## Poisson's ratio, mean nearest-neighbour distance and Young's modulus for crystals of three elements

The table holds calculated Poisson's ratio, mean nearest-neighbour distance and Young's modulus. It covers 12 crystals of three elements. The method is PET-MAD-S 1.6+D3(BJ), and the program is UPET.

| crystal | structure | Poisson's ratio | mean nearest-neighbour distance (Å) | Young's modulus (GPa) |
|---|---|---|---|---|
| AgSbO3 | Fd-3m | 0.29 | 2.0893 | 180 |
| YSc2F9 | P-3m1 | 0.32 | 2.0229 | 97 |
| Ba3SrF8 | Pm-3m | 0.30 | 2.5742 | 79 |
| Li6SbAs | P4/mmm | 0.17 | 2.6825 | 77 |
| AlIn4As5 | R3m | 0.31 | 2.5683 | 70 |
| ZnHgS2 | P-4m2 | 0.37 | 2.3899 | 54 |
| ZrSn3Se8 | P-3m1 | 0.27 | 2.7044 | 49 |
| Rb2KF3 | C2/c | 0.30 | 2.7064 | 42 |
| Al2TeSe | R3m | 0.23 | 2.5457 | 41 |
| Ga2TeSe | P-6m2 | 0.24 | 2.4984 | 40 |
| NaAgCl2 | P4/mmm | 0.35 | 2.7712 | 37 |
| CuC2N3 | Cmcm | 0.33 | 1.2892 | 17 |

The mean nearest-neighbour distance ranges from 1.2892 Å for CuC2N3 to 2.7712 Å for NaAgCl2. The mean nearest-neighbour distances and the Poisson's ratios in this table are not clearly related. Li6SbAs and ZrSn3Se8 share almost the same mean nearest-neighbour distance: 2.6825 Å against 2.7044 Å. Their Poisson's ratio differs clearly: 0.17 against 0.27.